### A table of density and band gap for crystals that contain gallium

For this exercise we took 12 crystals that contain gallium and calculated their density and band gap with PBEsol, using the unnamed plane-wave code. The results are in the table.

| crystal | structure | density (g/cm³) | band gap (eV) |
|---|---|---|---|
| AlGa3AsN3 | P3m1 | 5.390 | 0.000 |
| Cr4AlGa | P4/nmm | 6.947 | 0.000 |
| Al2GaSb2P | I-4m2 | 4.278 | 0.345 |
| GaInTe2 | I222 | 6.399 | 0.000 |
| Ga2InN3 | C222_1 | 6.496 | 0.752 |
| Na9Ga4 | Cmcm | 2.404 | 0.000 |
| TaGaO4 | I-4m2 | 7.149 | 2.493 |
| GaIn2As2P5 | R3m | 4.405 | 0.000 |
| TiGa | P4/mmm | 6.462 | 0.000 |
| Ga3Rh | Cu3Au type | 8.859 | 0.000 |
| ZnGa2Ni | P-3m1 | 7.075 | 0.000 |
| SrGaGe | P-6m2 | 5.273 | 0.000 |

We looked for a trend between the density and the band gap and did not find one in this table. Two crystals with nearly equal density were TaGaO4 and ZnGa2Ni (7.149 g/cm³ and 7.075 g/cm³). Even so, the band gap of TaGaO4 was 2.493 eV and that of ZnGa2Ni was 0.000 eV.